### Volume per atom and density for a set of elemental crystals

This table summarizes calculated values of volume per atom and density for 16 elemental crystals. Each value comes from PBEsol, as implemented in VASP 6.6.1.

```
crystal        volume per atom (Å³)  density (g/cm³)
Ca (P3_121)                    40.2             1.65
Na (P6/mmm)                    37.5             1.02
Bi (Cmce)                      33.3            10.43
Bi (Cmcm)                      33.1            10.48
Bi (Pnma)                      32.8            10.57
In (P6_3/mmc)                  25.6             7.45
Hf (Pm-3m)                     23.7            12.50
Sc (P3_121)                    23.6             3.17
Se (Pbam)                      22.9             5.72
Cd (bcc)                       21.3             8.75
Ta (R-3m)                      18.1            16.60
Pd (Pm-3m)                     16.8            10.53
Si (Cmce)                      16.6             2.82
P (I4_1/amd)                   14.4             3.58
Fe (diamond)                   13.8             6.73
O (diamond)                    10.2             2.61
```

In terms of volume per atom, the table spans from O, at 10.2 Å³, up to Ca, at 40.2 Å³. The density does not follow the volume per atom in any recognizable way across these crystals. The density of a crystal is the mean atomic mass divided by the volume per atom. With the mass in u and the volume in Å³, multiplying by 1.6605 gives the density in g/cm³.